The formation energy, minimum direct gap and mean nearest-neighbour distance of 13 crystals of three elements were calculated with SCAN in VASP and are gathered in the table that follows. The mean atomic mass needs no calculation of this kind, since it is fixed by the formula of each crystal.

```
crystal   structure  formation energy (eV/atom)  minimum direct gap (eV)  mean nearest-neighbour distance (Å)  mean atomic mass (u)
ScAlN2         R-3m                       -1.79                    3.006                                 2.11                  25.0
Ga3InP4       P-4m2                       -0.41                    1.668                                 2.39                  56.0
Ca2AsI         P3m1                       -1.60                    2.513                                 2.97                  70.5
MgCd2Se3       P3m1                       -0.94                    1.447                                 2.61                  81.0
Ag3AsSe3        R3c                       -0.11                    1.340                                 2.48                  90.8
Sr2CaS3       P-3m1                       -2.46                    3.436                                 2.94                  51.9
LaAlO3         P3m1                       -3.09                    3.317                                 2.03                  42.8
ZrSiO4        F-43m                       -3.27                    5.382                                 1.67                  30.6
B5SbAs4         R3m                        0.04                    1.893                                 2.08                  47.5
GaInO3          R3m                       -1.63                    1.272                                 2.03                  46.5
YAlO3           R32                       -3.48                    4.915                                 2.00                  32.8
Sr2CaSe3      P-3m1                       -2.31                    3.273                                 3.06                  75.4
GaInN2         R-3m                        0.03                    1.094                                 2.19                  53.1
```

Of the crystals in the table, B5SbAs4 has the highest formation energy, at 0.04 eV/atom, and YAlO3 has the lowest, at -3.48 eV/atom. There is a broad tendency for the minimum direct gap to move opposite to the formation energy, so that a higher formation energy mostly comes with a smaller minimum direct gap. Among the crystals that break the pattern are B5SbAs4 and GaInO3, where a higher formation energy for B5SbAs4 (0.04 eV/atom against -1.63 eV/atom) goes with a larger minimum direct gap (1.893 eV against 1.272 eV). The 4 crystals that contain oxygen have a mean formation energy of -2.87 eV/atom, while the remaining ones average -1.06 eV/atom.